## Calculated formation energies: crystals of space group C2/m

Here 10 crystals of space group C2/m are listed with formation energies. These values were calculated in GPAW with PBEsol. The mean atomic mass is taken from the formula, not from the calculations.

| crystal | formation energy (eV/atom) | mean atomic mass (u) |
|---|---|---|
| Ta8Nb2Ge5 | 0.04 | 133 |
| W5Mo2 | 0.00 | 159 |
| Zn13Fe | -0.04 | 65 |
| AgAu3Pd2 | -0.06 | 152 |
| Ge6Te2Se3S | -0.18 | 80 |
| MnBiSe2I | -0.41 | 110 |
| Hf8Si7Ge | -0.53 | 106 |
| ZrTiCo4Si4 | -0.78 | 49 |
| Zr5TiN6 | -1.92 | 49 |
| Ta2CdO6 | -2.48 | 63 |

Crystals with a higher formation energy mostly have a higher mean atomic mass as well. The rule has exceptions. Compare Zn13Fe with MnBiSe2I. The formation energy of Zn13Fe is higher: -0.04 eV/atom against -0.41 eV/atom. The mean atomic mass of Zn13Fe is lower: 65 u against 110 u. Some crystals in this set exist only on paper. Calculations of this kind cannot tell which ones can be made.